Given: the band gap and formation energy of 19 crystals that contain sodium, as calculated with PBEsol in VASP.

```
crystal	structure	band gap (eV)	formation energy (eV/atom)
Na4I3F	Pm-3m	3.69	-1.549
NaAuO2	P-3m1	0.00	-0.430
RbNaO	P4/nmm	0.85	-0.859
NaSn2BiO6	Cmm2	1.31	-1.564
Na2ClF	P4/mmm	5.17	-2.149
BaNa6As	R-3m	0.00	-0.086
NaSc2AgTe4	P4/mmm	0.00	-0.822
Na4SrSe2I2	P4/mmm	2.08	-1.263
Na3Li3P2	Pmmm	0.49	-0.340
Na4Au3PdPb4	C222	0.00	-0.229
Na4H3F	Pm-3m	3.66	-0.832
NaAs	P2_12_12_1	0.56	-0.361
Na2Zn3GeAs4	C222	0.00	-0.183
K3NaAl2In2	P-4m2	0.00	0.108
NaCa2LiSi2H2O8	P1	4.75	-2.548
Na2LiF4	spinel	0.00	-2.265
NaCu2	cubic Laves	0.00	0.153
Rb3NaBr4	Pm-3m	3.81	-1.765
CsNa3O2	C2/m	1.37	-1.144
```

As a tendency, the formation energy is lower where the band gap is larger. Compare Na4H3F and Na2LiF4: Na4H3F has the larger band gap (3.66 eV, 0.00 eV), but the higher formation energy (-0.832 eV/atom, -2.265 eV/atom). The mean formation energy is -1.699 eV/atom among the 4 crystals that contain fluorine and -0.756 eV/atom among the rest. NaCu2 has the highest formation energy in the table, 0.153 eV/atom. NaCa2LiSi2H2O8 has the lowest formation energy, -2.548 eV/atom.